### Computed electron affinity, mean nearest-neighbour distance, ionisation energy and minimum direct gap for films with (010) faces

Calculated values, PBEsol in GPAW: electron affinity, mean nearest-neighbour distance, ionisation energy and minimum direct gap for 16 films with (010) faces, one row per crystal.

```
crystal           crystal structure                              film  electron affinity (eV)  mean nearest-neighbour distance (Å)  ionisation energy (eV)  minimum direct gap (eV)
Si2Ge2F(010)                      –  13 Å, H-capped, F at the surface                    6.42                               2.0973                   6.657                    0.435
PtGeO3(010)                      Cc                            17.6 Å                    5.43                               1.9001                   5.829                    0.419
Al5As3P2(010)                    Cm                             5.9 Å                    5.19                               2.3807                   5.464                    0.510
AlGa2As3(010)                  Imm2                             6.0 Å                    5.05                               2.4539                   5.245                    0.706
AlIn3As2P2(010)                  Cm                             6.2 Å                    4.76                               2.4783                   5.188                    0.608
CdHg2Te3(010)                  Imm2                            20.7 Å                    4.63                               2.7891                   5.004                    0.372
Hg6Te5Se(010)                    Cm                            13.7 Å                    4.62                               2.7290                   4.890                    0.270
YVPb2O6(010)                   Amm2                            12.4 Å                    4.18                               1.9699                   6.155                    2.080
Al2AsP(010)                  Pmc2_1                             6.8 Å                    4.01                               2.3804                   5.363                    1.542
AlGa2In2As5(010)                 Cm                             8.2 Å                    3.97                               2.4836                   5.074                    1.104
BeCd4Te3Se2(010)                 Cm                             8.7 Å                    3.90                               2.5130                   5.505                    1.608
SnPb5Se6(010)                  C2/m                            12.9 Å                    3.85                               2.8511                   4.372                    0.538
LiC(010)                       Immm                            12.0 Å                    3.60                               1.7214                   6.207                    2.718
ZnCdSe2(010)                     Cm                             4.1 Å                    3.58                               2.4178                   5.960                    2.382
La2MgTiO6(010)               P2_1/c                             5.6 Å                    1.95                               1.9929                   5.279                    3.451
Li4BrCl3(010)                  C2/m                             9.1 Å                    1.67                               2.4548                   6.381                    4.716
```

Of all rows, SnPb5Se6(010) shows the largest mean nearest-neighbour distance, at 2.8511 Å. The smallest mean nearest-neighbour distance belongs to LiC(010), at 1.7214 Å. I see a tendency for the ionisation energy to be lower where the mean nearest-neighbour distance is larger. Li4BrCl3(010) and La2MgTiO6(010) do not fit the trend: mean nearest-neighbour distance 2.4548 Å against 1.9929 Å, yet ionisation energy 6.381 eV against 5.279 eV, so the ionisation energy of Li4BrCl3(010) is higher. The mean nearest-neighbour distance hardly separates AlGa2In2As5(010) from Li4BrCl3(010) (2.4836 Å against 2.4548 Å), while the ionisation energy does: 5.074 eV against 6.381 eV.